Computed work function, mean nearest-neighbour distance and surface energy for films that contain vanadium

Below are 10 films that contain vanadium with their work function, mean nearest-neighbour distance and surface energy, each calculated with PBE using the unnamed code.

| crystal | crystal structure | film | work function (eV) | mean nearest-neighbour distance (Å) | surface energy (J/m²) |
|---|---|---|---|---|---|
| HfVN2(11-20) | P-6m2 | 4.5 Å | 3.5 | 1.94 | 1.995 |
| VCrPt4(100) | C2/m | 4.2 Å | 5.4 | 2.66 | 2.049 |
| VSi2(0001) | P6_422 | 6.4 Å | 4.2 | 2.49 | 2.146 |
| Nb2V2CN3(010) | Cm | 6.1 Å | 3.8 | 1.97 | 2.201 |
| VNiPt(010) | Imm2 | 5.5 Å | 4.5 | 2.52 | 2.750 |
| VNi4Mo(110) | C2/m | 9.8 Å | 4.5 | 2.46 | 2.793 |
| Nb3VC2(11-20) | P3m1 | 9.3 Å | 3.3 | 2.09 | 2.913 |
| Nb4V2C3(110) | C2/m | 12.0 Å | 3.2 | 2.09 | 2.985 |
| ScNb2VB4(010) | Amm2 | 6.6 Å | 3.8 | 2.04 | 3.138 |
| TaVC2(10-10) | R-3m | 4.4 Å | 4.5 | 1.98 | 3.498 |

At 3.498 J/m², the surface energy of TaVC2(10-10) is the highest in the table. The lowest surface energy belongs to HfVN2(11-20), with 1.995 J/m². Knowing the mean nearest-neighbour distance of a crystal here says little about its surface energy.